For 9 crystals that contain nitrogen I calculated the minimum direct gaps with LDA, using CP2K, and collected the results below. All structures come from an earlier relaxation with PBEsol. The mean atomic mass is simply taken from each formula and isn't part of the calculated results.

\begin{tabular}{lrrr}
\hline
crystal & structure & mean atomic mass (u) & minimum direct gap (eV) \\
\hline
YSc2GaN4 & I4/mmm & 38.07 & 0.40 \\
Sc3AlInN5 & I4mm & 34.67 & 0.24 \\
Sc3AlN4 & C2/m & 27.23 & 1.26 \\
Y6AlInN8 & P-42m & 49.21 & 0.62 \\
ScAl2Ga3N6 & P3m1 & 32.68 & 2.65 \\
Zr3N4 & Fd-3m & 47.10 & 0.63 \\
Y3Sc2B3N8 & Pm & 31.32 & 0.93 \\
Y3Si6N11 & P4bm & 29.47 & 2.96 \\
Sc2AlN3 & Immm & 26.49 & 1.47 \\
\hline
\end{tabular}

Mean atomic mass and minimum direct gap tend to move in opposite directions here. The crystals with a higher mean atomic mass mostly show a smaller minimum direct gap. Compare Y6AlInN8 and Sc3AlInN5: Y6AlInN8 has a mean atomic mass of 49.21 u and Sc3AlInN5 one of 34.67 u, so Y6AlInN8 has the higher mean atomic mass. Its minimum direct gap is larger, though: 0.62 eV for Y6AlInN8, 0.24 eV for Sc3AlInN5. The largest minimum direct gap belongs to Y3Si6N11 (2.96 eV), the smallest to Sc3AlInN5 (0.24 eV).

Calculations like these don't tell us whether all of these crystals can actually be made. Some of them exist only on paper.